This table gives calculated values of the surface energy and band gap for 12 films that contain indium. All values come from PBE calculations run in CP2K.

| crystal | crystal structure | film | surface energy (J/m²) | band gap (eV) |
|---|---|---|---|---|
| Ga2InAu2(0001) | P6_3/mmc | 6.6 Å | 0.61 | 0.0 |
| Sc3In2N5(100) | C2/m | 18.7 Å | 2.14 | 0.0 |
| Al3InCu2(110) | Fmm2 | 4.3 Å | 0.90 | 0.0 |
| NaInO2(10-10) | R-3m | 4.7 Å | 1.49 | 0.0 |
| AlInPt(110) | half-Heusler | 8.8 Å | 0.92 | 0.0 |
| In2CS(11-20) | R3m | 7.7 Å | 0.74 | 0.6 |
| AgInTe2(110) | I-42d | 9.3 Å | 0.23 | 1.0 |
| AlGaIn2Sb4(010) | Cm | 4.5 Å | 0.33 | 1.1 |
| YScInN3(010) | Imm2 | 7.1 Å | 0.90 | 1.2 |
| Ga4InAs5(11-20) | R3m | 4.1 Å | 0.40 | 1.5 |
| AlInAs2(11-20) | R3m | 4.2 Å | 0.43 | 1.8 |
| Ba4In2Te2S5(100) | P4/mbm | 8.5 Å | 0.37 | 2.0 |

With 2.14 J/m², the surface energy of Sc3In2N5(100) is the highest in this table. The surface energy of AgInTe2(110), 0.23 J/m², is the lowest. The band gap and the surface energy tend to move in opposite directions in this table, although not every pair of crystals follows the pattern. Not every pair fits. Take AlInAs2(11-20) (band gap 1.8 eV, surface energy 0.43 J/m²) and AgInTe2(110) (band gap 1.0 eV, surface energy 0.23 J/m²): AlInAs2(11-20) has the larger band gap, yet its surface energy is higher.